**Films that contain barium and their calculated mean nearest-neighbour distance, band gap and surface energy**

For 10 films that contain barium, the mean nearest-neighbour distance, band gap and surface energy were calculated with PBEsol, using GPAW 26.7.0, and are collected in the table that follows.

```
crystal,crystal structure,film,mean nearest-neighbour distance (Å),band gap (eV),surface energy (J/m²)
BaSi2(11-20),P6/mmm,8.2 Å,2.7248,0.00,0.52
BaLi2Ga2(100),I4/mmm,9.9 Å,2.7367,0.00,0.60
BaAg2As2(100),I4/mmm,6.7 Å,2.7309,0.00,0.82
Ba2Ag2CS(11-20),P-6m2,6.4 Å,2.5568,0.00,0.59
BaTl2(10-11),P6_3/mmc,8.0 Å,3.2275,0.00,0.67
BaCdAsF(100),P4/nmm,13.1 Å,2.6332,0.96,0.67
Ba2PCl(11-20),R-3m,9.2 Å,3.0435,1.15,0.60
BaCSNCl(010),P2_1/m,6.9 Å,1.9615,3.78,0.32
BaBr2(001),Pnma,14.8 Å,3.2031,4.35,0.23
BaCl2(010),Pnma,4.7 Å,3.0158,5.67,0.19
```

No clear tendency links the mean nearest-neighbour distance with the band gap in this set of crystals. Among these crystals, BaTl2(10-11) has the largest mean nearest-neighbour distance and BaCSNCl(010) the smallest.